Data memo: density, band gap and lattice parameter b of crystals of space group Cm that contain nitrogen

Scope: 11 crystals of space group Cm that contain nitrogen. Quantities: density, band gap and lattice parameter b. Method: PBE+D3(BJ), run in CP2K. The mean atomic mass is not a calculated result. It follows from the chemical formula.

| crystal | density (g/cm³) | band gap (eV) | mean atomic mass (u) | b (Å) |
|---|---|---|---|---|
| AlB3N4 | 3.422 | 4.7 | 14 | 2.68 |
| AlBN2 | 3.382 | 4.4 | 16 | 2.82 |
| Al4GaInN6 | 4.551 | 2.4 | 31 | 3.19 |
| Al4Ga4P7N | 3.372 | 0.3 | 39 | 3.79 |
| Al4B4P7N | 2.746 | 0.0 | 24 | 3.42 |
| AlB5PN5 | 2.114 | 0.0 | 15 | 2.51 |
| GaB5PN5 | 2.592 | 0.0 | 19 | 2.50 |
| Ga2In4As3N3 | 6.032 | 0.0 | 72 | 3.89 |
| GaB3Sb2N2 | 5.156 | 0.0 | 47 | 2.70 |
| Al3In2As4N | 4.689 | 0.0 | 62 | 3.98 |
| InB5PN5 | 2.972 | 0.0 | 22 | 2.53 |

The mean atomic mass and the lattice parameter b tend to rise together. Where the mean atomic mass is higher, the lattice parameter b is mostly larger. GaB5PN5 departs from the tendency relative to AlB3N4: a higher mean atomic mass (19 u against 14 u) with a smaller lattice parameter b (2.50 Å against 2.68 Å).

The lattice parameter b is largest for Al3In2As4N, at 3.98 Å, and smallest for GaB5PN5, at 2.50 Å. Averaged over the 7 crystals that contain boron, the lattice parameter b is 2.74 Å. Over the remaining crystals it is 3.71 Å. Series with one element exchanged down a group: AlB5PN5 2.51 Å, GaB5PN5 2.50 Å, InB5PN5 2.53 Å. The lattice parameter b follows no single direction.